Energy above the bulk and mean nearest-neighbour distance of single layers that contain bromine

The energy above the bulk and mean nearest-neighbour distance shown here were calculated for 6 single layers that contain bromine with SevenNet at the SevenNet-l3i5+D3(BJ) level.

```
crystal    energy above the bulk (J/m²)  mean nearest-neighbour distance (Å)
MoTe4Br                           0.387                                 2.78
Mg2BrCl3                          0.174                                 2.54
LiCuBr2                           0.342                                 2.49
Zr2BrN2Cl                         0.289                                 2.38
NbS2Br2                           0.276                                 2.40
Zn2PBr                            0.280                                 2.38
```

Compared crystal by crystal, mean nearest-neighbour distance and energy above the bulk follow no recognizable pattern. At 0.387 J/m², the energy above the bulk of MoTe4Br is the highest in the table. At 0.174 J/m², that of Mg2BrCl3 is the lowest.